For 15 crystals that contain oxygen, the density, density of states near the Fermi level and minimum optical phonon frequency were obtained from LDA calculations in SIESTA and are collected in the following table.

| crystal | structure | density (g/cm³) | DOS within 0.2 eV of the Fermi level (states/eV per atom) | min. optical phonon at Γ (cm⁻¹) |
|---|---|---|---|---|
| CoO | P4_2/mmc | 7.0 | 1.10 | 194.33 |
| IrRuO4 | Cmmm | 9.7 | 0.45 | 179.77 |
| OsO2 | rutile | 11.9 | 0.46 | 156.90 |
| BaNbO3 | cubic perovskite | 6.9 | 0.23 | 140.82 |
| WO2 | P4_2/mnm | 11.1 | 0.24 | 127.53 |
| SrCu2O3 | Cmmm | 5.8 | 0.30 | 120.44 |
| SrNbO3 | cubic perovskite | 6.0 | 0.23 | 102.22 |
| CaCd3O4 | Pm-3m | 7.2 | 0.09 | 101.97 |
| KGaSO | Pmm2 | 3.3 | 0.10 | 64.71 |
| ReMoO6 | P4/mmm | 5.9 | 0.15 | 31.82 |
| ZnCdO2 | P4/mmm | 7.8 | 0.11 | -45.47 |
| BaPbO3 | R3m | 8.3 | 0.41 | -48.15 |
| Sr2TaBiO6 | P4/mmm | 7.4 | 0.10 | -231.87 |
| TiWO5 | Amm2 | 5.8 | 0.09 | -266.45 |
| Ca2TaBiO6 | P4/mmm | 6.5 | 0.10 | -269.03 |

Among the crystals considered, CoO has the highest minimum optical phonon frequency, at 194.33 cm⁻¹, while the lowest minimum optical phonon frequency, -269.03 cm⁻¹, is obtained for Ca2TaBiO6. In most cases, the density of states near the Fermi level is higher where the minimum optical phonon frequency is higher. Contrary to this tendency, CaCd3O4 has a higher minimum optical phonon frequency than BaPbO3 (101.97 cm⁻¹ against -48.15 cm⁻¹), while its density of states near the Fermi level is lower (0.09 states/eV per atom against 0.41 states/eV per atom). The trend is not followed by BaNbO3 and SrCu2O3 either. With 140.82 cm⁻¹, BaNbO3 has the higher minimum optical phonon frequency of the two (compared with 120.44 cm⁻¹ for SrCu2O3), but its density of states near the Fermi level of 0.23 states/eV per atom is lower than that of SrCu2O3, 0.30 states/eV per atom. The volumes obtained with LDA are usually slightly underestimated, and the densities are therefore slightly overestimated. As is conventional, imaginary phonon frequencies are reported as negative numbers in the table. A structure for which such a frequency is found is not stable in this form.